**Work function and density of states near the Fermi level of films with (001) faces**

For 8 films with (001) faces, we calculated the work function and density of states near the Fermi level with PBE in CP2K, and the results are collected in the table below. All calculations were performed on structures relaxed beforehand with PBEsol.

| crystal | crystal structure | film | work function (eV) | DOS within 0.2 eV of the Fermi level (states/eV per atom) |
|---|---|---|---|---|
| ZrHf2C3(001) | Immm | 9.8 Å | 3.46 | 0.33 |
| PtBi2(001) | Pa-3 | 10.1 Å | 4.14 | 0.42 |
| Zr2Ti3N5(001) | C2/m | 9.8 Å | 2.09 | 0.42 |
| LuS(001) | – | 11 Å, Lu at the surface | 2.35 | 0.49 |
| NiS2(001) | Pa-3 | 8.3 Å | 4.94 | 0.61 |
| TiSiGe(001) | C2/c | 10.8 Å | 4.04 | 0.65 |
| Ta2NbC3(001) | Immm | 4.7 Å | 4.25 | 0.65 |
| Ir(001) | fcc | 3.8 Å | 5.74 | 1.78 |

At 1.78 states/eV per atom, the density of states near the Fermi level of Ir(001) is the highest in the table. That of ZrHf2C3(001), 0.33 states/eV per atom, is the lowest. Crystals with a higher density of states near the Fermi level tend to have a larger work function as well. Exceptions do occur. Zr2Ti3N5(001) has a higher density of states near the Fermi level than ZrHf2C3(001) (0.42 states/eV per atom against 0.33 states/eV per atom), yet its work function is smaller (2.09 eV against 3.46 eV).